### Table of density and mean nearest-neighbour distance for crystals of space group Cm

This table contains calculated values of the density and mean nearest-neighbour distance for 9 crystals of space group Cm. The calculations were made with MACE-MPA-0 in MACE 0.3.16. The mean atomic mass is not a calculated result but follows from the formula.

| crystal | density (g/cm³) | mean atomic mass (u) | mean nearest-neighbour distance (Å) |
|---|---|---|---|
| VCrCN | 6.231 | 32 | 1.9208 |
| ZnCdSn2O6 | 6.251 | 51 | 2.0494 |
| Y3AlN4 | 4.529 | 44 | 2.1029 |
| Y3Ga2InN6 | 6.396 | 50 | 2.1981 |
| Al2GaP3 | 2.869 | 36 | 2.3806 |
| Al2Ga5InAs8 | 4.774 | 70 | 2.4882 |
| ZrW3Si5 | 9.647 | 87 | 2.5750 |
| Ge7Sn5 | 5.400 | 92 | 2.5924 |
| ScInSe3 | 5.099 | 79 | 2.6653 |

The largest mean nearest-neighbour distance in the table is found for ScInSe3 (2.6653 Å), the smallest for VCrCN (1.9208 Å). Where the mean nearest-neighbour distance is larger, the mean atomic mass is usually higher too. An exception is Al2GaP3: its mean nearest-neighbour distance is larger than that of ZnCdSn2O6 (2.3806 Å against 2.0494 Å), yet its mean atomic mass is lower (36 u against 51 u).